For 17 films with (100) faces that contain copper, the work function, density of states near the Fermi level and surface energy given here come from PBEsol calculations run in Quantum ESPRESSO.

| crystal | crystal structure | film | work function (eV) | DOS within 0.2 eV of the Fermi level (states/eV per atom) | surface energy (J/m²) |
|---|---|---|---|---|---|
| Hf4CuAg(100) | C2/m | 11.3 Å | 4.0 | 1.58 | 2.86 |
| CoNiCuRu(100) | I-4m2 | 7.1 Å | 5.1 | 1.60 | 2.69 |
| Ni2Cu(100) | I4/mmm | 6.2 Å | 4.7 | 1.49 | 2.46 |
| NiCu(100) | C2/m | 13.6 Å | 4.6 | 1.07 | 2.39 |
| Ni3Cu4(100) | C2/m | 8.2 Å | 4.8 | 1.02 | 2.14 |
| CoCuSi2(100) | Pmn2_1 | 6.8 Å | 4.8 | 0.46 | 2.00 |
| TiAl2Cu(100) | Pmn2_1 | 6.2 Å | 4.5 | 0.67 | 1.74 |
| LaAl3Cu(100) | I4mm | 10.6 Å | 4.0 | 0.51 | 1.44 |
| ZrCuSn2(100) | P4/nmm | 8.3 Å | 4.3 | 0.74 | 1.39 |
| LaCoCuGe2(100) | I-4m2 | 4.1 Å | 3.8 | 0.64 | 1.32 |
| ZnAl4Cu(100) | I422 | 12.2 Å | 4.4 | 0.39 | 1.21 |
| MnCu2Sn(100) | Ama2 | 6.4 Å | 4.5 | 0.78 | 1.17 |
| Cu3Se2(100) | P-42_1m | 12.5 Å | 5.5 | 0.68 | 1.16 |
| MnCuAs(100) | P4/nmm | 8.9 Å | 4.5 | 0.63 | 1.14 |
| CuAgSn(100) | I4/mmm | 8.2 Å | 4.4 | 0.39 | 0.96 |
| SrCu2Sb2(100) | P4/nmm | 9.0 Å | 4.1 | 0.40 | 0.71 |
| CuAg2Sb(100) | Pmn2_1 | 9.2 Å | 4.4 | 0.19 | 0.69 |

The surface energy tends to follow the density of states near the Fermi level: a higher density of states near the Fermi level usually comes with a higher surface energy. The tendency does not hold for MnCu2Sn(100) and CoCuSi2(100). With a higher density of states near the Fermi level (0.78 states/eV per atom against 0.46 states/eV per atom), MnCu2Sn(100) still has a lower surface energy (1.17 J/m² against 2.00 J/m²).